Table of crystals of three elements with longitudinal speed of sound and elastic constant C44

What follows is a table of 17 crystals of three elements. The longitudinal speed of sound and elastic constant C44 in it were calculated at the MACE-MPA-0 level with MACE 0.3.16.

| crystal | longitudinal speed of sound (km/s) | C44 (GPa) |
|---|---|---|
| AlInBi2 (R-3m) | 2.680 | 25.31 |
| GaAu5P (P4/mmm) | 2.686 | 7.69 |
| NiAuSn2 (P-31m) | 3.556 | 31.83 |
| GaIn2Sb3 (I-4m2) | 3.596 | 27.94 |
| Sr2CaTe3 (P-3m1) | 3.728 | 27.52 |
| Sc6TiTe2 (P-62m) | 4.356 | 41.22 |
| FeCoPd (P3m1) | 5.052 | 62.88 |
| Ta2MnFe (P4/mmm) | 5.223 | 94.15 |
| Mn3InC (Pm-3m) | 5.714 | 82.95 |
| BaRuO3 (cubic perovskite) | 5.814 | 74.66 |
| Nb2SbC (P6_3/mmc) | 6.027 | 90.28 |
| WSiGe (I4mm) | 6.149 | 140.43 |
| ZrTa2N3 (I4/mmm) | 6.391 | 77.72 |
| Nb2Cd2O7 (Fd-3m) | 6.524 | 75.27 |
| ZrVN2 (P-6m2) | 7.369 | 93.66 |
| CaGeO3 (cubic perovskite) | 7.937 | 136.51 |
| AlB3P4 (P-43m) | 8.027 | 76.73 |

As a rough rule, crystals with a higher elastic constant C44 here also tend to have a higher longitudinal speed of sound, though not in every case. For Ta2MnFe and Nb2Cd2O7, the elastic constant C44 is 94.15 GPa and 75.27 GPa, and the longitudinal speed of sound is 5.223 km/s and 6.524 km/s. Here the crystal with the higher elastic constant C44 has the lower longitudinal speed of sound, against the tendency. Another exception: WSiGe has a higher elastic constant C44 than AlB3P4 (140.43 GPa against 76.73 GPa), but its longitudinal speed of sound is lower, 6.149 km/s compared with 8.027 km/s. Compare Ta2MnFe and ZrVN2. Their elastic constant C44 is almost equal, 94.15 GPa and 93.66 GPa, while the longitudinal speed of sound is 5.223 km/s for Ta2MnFe and 7.369 km/s for ZrVN2.